The elastic constant C13, bulk modulus and Debye temperature of crystals of space group P3m1 that contain nitrogen

Calculated values of the elastic constant C13, bulk modulus and Debye temperature are given below for 16 crystals of space group P3m1 that contain nitrogen. They were obtained with PET-OMAD-S, using UPET.

| crystal | C13 (GPa) | bulk modulus (GPa) | elastic Debye temperature (K) |
|---|---|---|---|
| HgSnAsN | 34.5 | 66 | 221.68 |
| AlInSbN | 41.7 | 68 | 204.84 |
| Al2AsN | 69.5 | 99 | 386.09 |
| Al3In3P2N4 | 79.4 | 115 | 399.98 |
| CdSiN2 | 91.9 | 155 | 493.40 |
| GaB2PN2 | 94.3 | 203 | 790.45 |
| Hf3VC2N2 | 99.3 | 236 | 443.85 |
| ScAl2In3N6 | 102.4 | 151 | 464.07 |
| Zr3Hf2NbN6 | 136.8 | 245 | 563.17 |
| WSiN2 | 139.0 | 273 | 573.26 |
| Ta2Nb2CN | 162.1 | 227 | 372.65 |
| Hf2NbCN2 | 174.6 | 257 | 542.03 |
| Zr2NbCN2 | 176.7 | 247 | 642.93 |
| Ti2NbCN2 | 177.7 | 264 | 772.96 |
| ZrHfNbN3 | 202.6 | 259 | 555.35 |
| TaWN | 269.4 | 304 | 336.16 |

Among the crystals listed, TaWN has the highest bulk modulus, at 304 GPa, whereas the lowest bulk modulus, 66 GPa, belongs to HgSnAsN. The bulk modulus and the elastic constant C13 are broadly related in the same sense, a higher bulk modulus usually going with a higher elastic constant C13. The tendency does not hold for WSiN2 and Zr2NbCN2. Here WSiN2 has the higher bulk modulus (273 GPa, against 247 GPa for Zr2NbCN2), but its elastic constant C13, 139.0 GPa, is lower than the 176.7 GPa found for Zr2NbCN2. A similar exception is presented by GaB2PN2 relative to ScAl2In3N6. The bulk modulus of GaB2PN2 is higher (203 GPa against 151 GPa), while its elastic constant C13 is lower, with 94.3 GPa compared with 102.4 GPa. Averaged over the 4 crystals that contain aluminium, the bulk modulus amounts to 108 GPa. For the rest of the table the corresponding mean is 228 GPa. When one element is exchanged for its heavier homologue down the group, as in Ti2NbCN2 264 GPa, Zr2NbCN2 247 GPa, Hf2NbCN2 257 GPa, the bulk modulus does not change in a single direction.

Calculations of this kind do not show whether all of these crystals can be made, and some of them exist only on paper.